# A comparison of Poisson's ratio, elastic constant C13 and volume per atom among crystals of two elements

Here we give the Poisson's ratio, elastic constant C13 and volume per atom for 10 crystals of two elements. These are calculated values, obtained with optB88-vdW in CP2K. The mean atomic mass depends only on the formula, so it is not a result of the calculations.

| crystal | structure | Poisson's ratio | C13 (GPa) | mean atomic mass (u) | volume per atom (Å³) |
|---|---|---|---|---|---|
| SnS2 | CdI2 type | 0.25 | 18 | 61 | 23.499 |
| SiSe2 | CdI2 type | 0.24 | 11 | 62 | 22.410 |
| InS | R3m | 0.27 | 15 | 73 | 27.135 |
| HfS2 | P6_3mc | 0.26 | 12 | 81 | 22.549 |
| ZrSe2 | CdI2 type | 0.23 | 10 | 83 | 26.141 |
| Zr2Pd | I4/mmm | 0.34 | 107 | 96 | 20.286 |
| InSe | R3m | 0.28 | 14 | 97 | 30.850 |
| InSe | P-6m2 | 0.28 | 13 | 97 | 30.816 |
| AuCl | P4_2/ncm | 0.35 | 16 | 116 | 25.102 |
| Hf2Pd | I4/mmm | 0.32 | 118 | 154 | 19.474 |

ZrSe2 and Hf2Pd mark the lower and upper limits of the elastic constant C13, with 10 GPa and 118 GPa respectively. There is a general trend for the elastic constant C13 and the Poisson's ratio to rise together, although it does not hold for every crystal. SnS2 goes against the trend when set beside InSe (P-6m2). Its elastic constant C13 is higher, 18 GPa against 13 GPa, while its Poisson's ratio is lower, 0.25 against 0.28.